**Computed elastic constant C44, minimum direct gap and refractive index of crystals of space group R-3**

Here are 10 crystals of space group R-3 with their elastic constant C44, minimum direct gap and refractive index. None of these numbers were measured. They come from PBEsol calculations run in VASP. Calculations like these cannot tell whether every one of these crystals can actually be made. Some exist only on paper.

| crystal | C44 (GPa) | minimum direct gap (eV) | long-wavelength refractive index |
|---|---|---|---|
| Al6MoO12 | 143.5 | 2.529 | 2.18 |
| La2MgSiO6 | 85.9 | 4.177 | 2.17 |
| ScAlGa2O6 | 76.9 | 3.796 | 2.03 |
| Mg6WTeO12 | 76.2 | 3.474 | 1.93 |
| MgZrB2O6 | 67.4 | 4.379 | 1.91 |
| CaSnO3 | 57.0 | 3.345 | 1.97 |
| LiAlC2O6 | 24.2 | 5.276 | 1.70 |
| NaSbO3 | 21.1 | 2.936 | 1.82 |
| LiTaO3 | 18.5 | 4.437 | 2.06 |
| Li2MgC2O6 | 5.1 | 5.205 | 1.64 |

Sort the crystals by refractive index, and the elastic constant C44 mostly climbs along with it. Not every crystal fits. LiTaO3 has a higher refractive index than MgZrB2O6, 2.06 against 1.91. Yet its elastic constant C44 is lower, 18.5 GPa against 67.4 GPa.